### Table of films that contain mercury with band gap, surface energy and mean nearest-neighbour distance

We calculate band gap, surface energy and mean nearest-neighbour distance for 13 films that contain mercury with PBE, running VASP, and list the results below.

| crystal | crystal structure | film | band gap (eV) | surface energy (J/m²) | mean nearest-neighbour distance (Å) |
|---|---|---|---|---|---|
| Zr4CuHg(101) | P4/mmm | 6.2 Å | 0.00 | 1.66 | 2.91 |
| HgSb4(001) | P2_1/c | 9.5 Å | 0.00 | 0.31 | 2.89 |
| HgTe(110) | zinc blende | 7.1 Å | 0.70 | 0.13 | 2.83 |
| HgCdTe2(11-20) | R3m | 9.4 Å | 0.90 | 0.15 | 2.81 |
| HgSe(110) | zinc blende | 6.7 Å | 0.66 | 0.16 | 2.66 |
| Zn2Hg3Te4Se(010) | Cm | 9.0 Å | 0.88 | 0.13 | 2.64 |
| HgCdSe2(11-20) | P3m1 | 6.6 Å | 1.32 | 0.18 | 2.64 |
| CdHgAsI(11-20) | R3m | 9.2 Å | 1.16 | 0.11 | 2.62 |
| Cu2HgI4(101) | I-42m | 5.6 Å | 1.25 | 0.06 | 2.57 |
| Zn4HgTeSe4(100) | Imm2 | 8.4 Å | 1.13 | 0.23 | 2.48 |
| ZnCdHgS3(11-20) | P3m1 | 8.2 Å | 1.42 | 0.23 | 2.41 |
| BaHgO2(11-20) | R-3m | 4.2 Å | 2.64 | 0.31 | 2.12 |
| MgZn2HgO4(11-20) | P3m1 | 5.0 Å | 1.21 | 0.70 | 1.94 |

We see a general tendency for a larger band gap to go with a smaller mean nearest-neighbour distance. Compare HgCdSe2(11-20) with Zn4HgTeSe4(100): the band gap of HgCdSe2(11-20) is larger (1.32 eV against 1.13 eV), and still its mean nearest-neighbour distance is larger, at 2.64 Å against 2.48 Å.